For this table we took 11 crystals that contain indium and ran PBE calculations in SIESTA 5.4.2 to get their minimum optical phonon frequency and formation energy.

| crystal | min. optical phonon at Γ (cm⁻¹) | formation energy (eV/atom) |
|---|---|---|
| TiInO3 (cubic perovskite) | -168 | -2.1633 |
| InCd2P (Cmcm) | 20 | 0.0585 |
| InAu2Pd (Pmmm) | 78 | -0.2829 |
| Y2InN3 (Immm) | 99 | -1.2443 |
| Al2In2Sb3As (Pmm2) | 41 | -0.1810 |
| In4Ag (Ccce) | 24 | 0.0215 |
| GaIn2Sb3 (Cc) | 33 | -0.1284 |
| LiIn2Ge (F-43m) | 69 | -0.0249 |
| In4NiCu (I422) | 83 | 0.0046 |
| LaIn3 (Cu3Au type) | 66 | -0.4750 |
| In3Sb2As (I-4m2) | 38 | -0.1632 |

Between minimum optical phonon frequency and formation energy we found no clear relation in this table.

As we went through the phonon table, we read each negative frequency as an imaginary one. That pointed to a structure that was not stable in this form.